**The electron affinity and minimum direct gap of films with (110) faces**

Listed below are 16 films with (110) faces together with their electron affinity and minimum direct gap, as calculated in VASP 6.6.1 at the HSEsol level. The crystal structures had been relaxed beforehand with a different method, PBEsol.

```
crystal,crystal structure,film,electron affinity (eV),minimum direct gap (eV)
ScAlN2(110),P4/mmm,4.3 Å,2.1,2.11
Na2Ag5Br7(110),–,"14 Å, Na at the surface",2.9,2.69
AlSb(110),zinc blende,17.5 Å,4.1,1.83
InP(110),zinc blende,12.5 Å,3.9,1.81
Li3ICl2(110),I4/mmm,13.7 Å,1.3,5.87
Cd2Ge2BiAs3(110),–,"8 Å, Bi at the surface",4.0,1.18
In3As2P(110),C222_1,11.4 Å,3.8,1.58
ZnSnSb2(110),I-42d,4.4 Å,4.2,1.33
MgZn2O3(110),–,"9 Å, Mg at the surface",3.1,2.33
Hg2TeSe(110),Pmc2_1,11.6 Å,4.7,0.92
SiS2(110),I-42d,11.7 Å,4.1,3.46
InCuSe2(110),I-42d,4.1 Å,3.8,2.12
Rb2Ag5Br7(110),–,"14 Å, Rb at the surface",1.0,2.05
NaI(110),rock salt,11.3 Å,2.1,4.15
CdGeAs2(110),–,"8 Å, As at the surface",4.3,1.40
SrTe(110),rock salt,4.7 Å,2.2,3.01
```

The electron affinity ranges from 1.0 eV for Rb2Ag5Br7(110) up to 4.7 eV for Hg2TeSe(110). The minimum direct gap and the electron affinity tend to move in opposite directions: a larger minimum direct gap mostly goes with a smaller electron affinity. Compare SiS2(110) with Rb2Ag5Br7(110). The minimum direct gap is 3.46 eV for SiS2(110) and 2.05 eV for Rb2Ag5Br7(110), so SiS2(110) has the larger minimum direct gap, but its electron affinity is larger: 4.1 eV against 1.0 eV. With minimum direct gaps of 2.11 eV and 2.12 eV, ScAlN2(110) and InCuSe2(110) are close in this respect, yet the electron affinity is 2.1 eV for the one and 3.8 eV for the other.